# Point defects in crystals that contain palladium: density of states near the Fermi level and distance to the site's neighbours

This data set holds 8 point defects in crystals that contain palladium with their density of states near the Fermi level and distance to the site's neighbours, all calculated with PBE using the unnamed plane-wave code.

```
crystal	crystal structure	defect	DOS within 0.4 eV of the Fermi level (states/eV per atom)	mean distance to neighbours (Å)
NiPdSiGe	Pmn2_1	Al-doped, cell of 32 atoms	0.3	2.60
Pd3Ru3Re2	C2/m	Au-doped, cell of 32 atoms	1.1	2.80
FeCoPd2	Pmmm	Mn-doped, cell of 32 atoms	1.0	2.71
BaPd2As2	I4/mmm	Sr-doped, cell of 25 atoms	0.5	3.49
Mg2AgPd	Cmmm	Cd-doped, +1.2% biaxial strain in the (110) plane, cell of 32 atoms	0.4	3.10
Ti3Pd5	P4/mmm	Li-doped, cell of 32 atoms	0.8	2.73
MnCoNiPd	Pmmm	12.5% Zn	1.1	2.66
CuPdSi2Ge2	R3m	Ga-doped, cell of 24 atoms	0.3	2.78
```

Across these crystals, the distance to the site's neighbours and the density of states near the Fermi level varied without any clear relation to each other. With almost equal distances to the site's neighbours, 2.80 Å for Au-doped Pd3Ru3Re2 and 2.78 Å for Ga-doped CuPdSi2Ge2, the two crystals still differed clearly in density of states near the Fermi level: 1.1 states/eV per atom against 0.3 states/eV per atom. Of all entries, Sr-doped BaPd2As2 had the largest distance to the site's neighbours, at 3.49 Å, and Al-doped NiPdSiGe the smallest, at 2.60 Å.